Listed below are 19 films with (11-20) faces that contain phosphorus with their ionisation energy and minimum direct gap. All values were calculated with PBE, using the unnamed code.

| crystal | crystal structure | film | ionisation energy (eV) | minimum direct gap (eV) |
|---|---|---|---|---|
| Al2AsP(11-20) | R3m | 6.0 Å | 5.4 | 0.366 |
| K4ZnP2(11-20) | R-3m | 14.2 Å | 2.8 | 0.457 |
| InBPN(11-20) | P3m1 | 6.8 Å | 4.8 | 0.485 |
| Al4Ga6Sb5P5(11-20) | – | 9 Å, P at the surface | 5.0 | 0.591 |
| InTlP2(11-20) | R3m | 6.4 Å | 5.1 | 0.674 |
| In2AsP(11-20) | R3m | 10.7 Å | 5.0 | 0.796 |
| In5AsP4(11-20) | R3m | 8.5 Å | 5.2 | 1.121 |
| GaInAsP(11-20) | R3m | 8.3 Å | 5.1 | 1.203 |
| Al5As2P3(11-20) | R3m | 7.9 Å | 5.6 | 1.457 |
| AlGa2As2P(11-20) | P3m1 | 8.0 Å | 5.2 | 1.524 |
| AlGa2AsP2(11-20) | P3m1 | 7.9 Å | 5.4 | 1.535 |
| AlGaIn2P4(11-20) | P3m1 | 10.1 Å | 5.4 | 1.561 |
| Ga3InP4(11-20) | P3m1 | 9.9 Å | 5.4 | 1.595 |
| In2SbP(11-20) | P3m1 | 4.4 Å | 5.2 | 1.645 |
| GaAlP2(11-20) | R3m | 7.8 Å | 5.6 | 1.766 |
| Al2GaIn2P5(11-20) | R3m | 4.0 Å | 5.7 | 2.136 |
| AlInP2(11-20) | R3m | 4.0 Å | 5.8 | 2.147 |
| Al5As3P2(11-20) | R3m | 4.0 Å | 5.8 | 2.176 |
| Al3As2P(11-20) | P3m1 | 4.0 Å | 5.8 | 2.215 |

The minimum direct gap ranges from 0.366 eV for Al2AsP(11-20) to 2.215 eV for Al3As2P(11-20). As a rule, though with exceptions, a crystal with a higher ionisation energy here also has a larger minimum direct gap. Al2AsP(11-20) and GaInAsP(11-20) are an exception. The ionisation energy of Al2AsP(11-20), 5.4 eV, exceeds that of GaInAsP(11-20), 5.1 eV, yet the minimum direct gap of Al2AsP(11-20) is smaller: 0.366 eV against 1.203 eV. The ionisation energy hardly differs between InTlP2(11-20) and AlGa2As2P(11-20), 5.1 eV and 5.2 eV. Their minimum direct gap does: 0.674 eV and 1.524 eV. Among the crystals, the 11 that contain aluminium average 1.589 eV in minimum direct gap. The others average 0.997 eV.